## Calculated elastic constant C44, band gap and volume per atom of crystals that contain selenium

Here we look at 9 crystals that contain selenium. For each of them the table gives the elastic constant C44, band gap and volume per atom, calculated with vdW-DF-C09 in SIESTA 5.4.2.

```
crystal               C44 (GPa)  band gap (eV)  volume per atom (Å³)
PtSeS (P-3m1)             43.48            0.0                18.940
PdSe2 (Pa-3)              26.84            0.0                20.089
Li2Se (antifluorite)      25.67            3.2                18.040
MgSe (zinc blende)        23.25            2.7                26.830
CdSe (zinc blende)        19.74            0.6                28.821
HfSeS (P-3m1)             15.99            0.3                23.040
HgSe (zinc blende)        15.35            0.0                29.923
K2Se (antifluorite)        7.27            2.2                36.484
NbSe2 (P6_3/mmc)           6.78            0.0                21.903
```

The elastic constant C44 and the volume per atom tend to move in opposite directions: where the elastic constant C44 is higher, the volume per atom is mostly smaller. An exception is CdSe. Its elastic constant C44 (19.74 GPa) is higher than that of NbSe2 (6.78 GPa), while its volume per atom (28.821 Å³) is larger than that of NbSe2 (21.903 Å³).